### Films with (11-20) faces that contain nitrogen: calculated surface energy and mean nearest-neighbour distance

Below are calculated values of the surface energy and mean nearest-neighbour distance for 12 films with (11-20) faces that contain nitrogen. The method is PET-OMat-S, and the program is UPET.

| crystal | crystal structure | film | surface energy (J/m²) | mean nearest-neighbour distance (Å) |
|---|---|---|---|---|
| BaHfN2(11-20) | R3m | 3.6 Å | 0.508 | 2.26 |
| TaN(11-20) | WC type | 13.2 Å | 2.564 | 2.18 |
| ZrTaCN(11-20) | R3m | 6.4 Å | 2.578 | 2.11 |
| MgZrN2(11-20) | R-3m | 9.7 Å | 2.269 | 2.11 |
| MoN(11-20) | WC type | 5.7 Å | 1.658 | 2.09 |
| HgGeAsN(11-20) | P3m1 | 7.7 Å | 0.298 | 2.07 |
| TaMoN2(11-20) | P6_3/mmc | 5.8 Å | 2.125 | 2.07 |
| HfN(11-20) | wurtzite | 5.2 Å | 1.242 | 2.05 |
| NbVN2(11-20) | P-6m2 | 8.6 Å | 2.128 | 2.03 |
| Hf2CrCN2(11-20) | P3m1 | 4.8 Å | 2.635 | 2.02 |
| CrN(11-20) | WC type | 5.3 Å | 2.463 | 1.93 |
| CdGeN2(11-20) | P3m1 | 6.6 Å | 0.546 | 1.92 |

The surface energy does not follow the mean nearest-neighbour distance in any clear way in this table. Compare CrN(11-20) with CdGeN2(11-20). Their values of mean nearest-neighbour distance are close, at 1.93 Å and 1.92 Å. Their values of surface energy are not: 2.463 J/m² and 0.546 J/m². At the top of the range in mean nearest-neighbour distance stands BaHfN2(11-20), with 2.26 Å. At the bottom stands CdGeN2(11-20), with 1.92 Å.